# Table of mean nearest-neighbour distance and density for crystals that contain tungsten

For 10 crystals that contain tungsten, mean nearest-neighbour distance and density as calculated with rev-vdW-DF2 using VASP 6.6.1. Mean atomic mass comes from the formula alone.

```
crystal,mean nearest-neighbour distance (Å),mean atomic mass (u),density (g/cm³)
NiPdW2O8 (Immm),1.948,55.07,8.25
HfWMo2S8 (P-6m2),2.446,67.56,5.98
WMoN2 (P6_3/mmc),2.162,76.95,12.67
NbW3Se2S6 (Pm),2.453,82.89,7.20
WSn2Se4S2 (P3m1),2.626,89.03,6.37
TaW3Se3S5 (Cm),2.454,94.14,8.12
TaW2N3 (Amm2),2.200,98.44,15.69
WMoTe2S2 (P-6m2),2.583,99.85,7.78
NbWTeSe3 (P3m1),2.610,106.88,7.95
PtWSe4 (P2/m),2.542,115.80,8.92
```

Where mean atomic mass is higher, mean nearest-neighbour distance is mostly larger as well. An exception is PtWSe4: its mean atomic mass is higher than that of WSn2Se4S2 (115.80 u against 89.03 u), yet its mean nearest-neighbour distance is smaller (2.542 Å against 2.626 Å). Mean nearest-neighbour distance ranges from 1.948 Å for NiPdW2O8 to 2.626 Å for WSn2Se4S2.